The change in volume per atom and distance to the site's neighbours of 8 zirconium-doped crystals were calculated with PET-MAD-S 1.6 in UPET and are listed below.

```
crystal     crystal structure                      defect  change in volume (%)  mean distance to neighbours (Å)
YB6                     Pm-3m  Zr-doped, cell of 28 atoms                   0.7                            3.082
LiHg                CsCl type  Zr-doped, cell of 32 atoms                   2.0                            2.945
Rh                        fcc  Zr-doped, cell of 27 atoms                   1.4                            2.708
NbNiSi           half-Heusler  Zr-doped, cell of 24 atoms                   1.0                            2.489
HfTiC2                   R-3m  Zr-doped, cell of 28 atoms                   2.0                            2.287
TiTaNbC3                 I4mm  Zr-doped, cell of 30 atoms                   1.2                            2.279
Hf3TiAl2C2               P3m1  Zr-doped, cell of 32 atoms                   1.3                            2.278
TiN                 rock salt  Zr-doped, cell of 32 atoms                   1.9                            2.188
```

The distance to the site's neighbours does not follow the change in volume per atom in any clear way.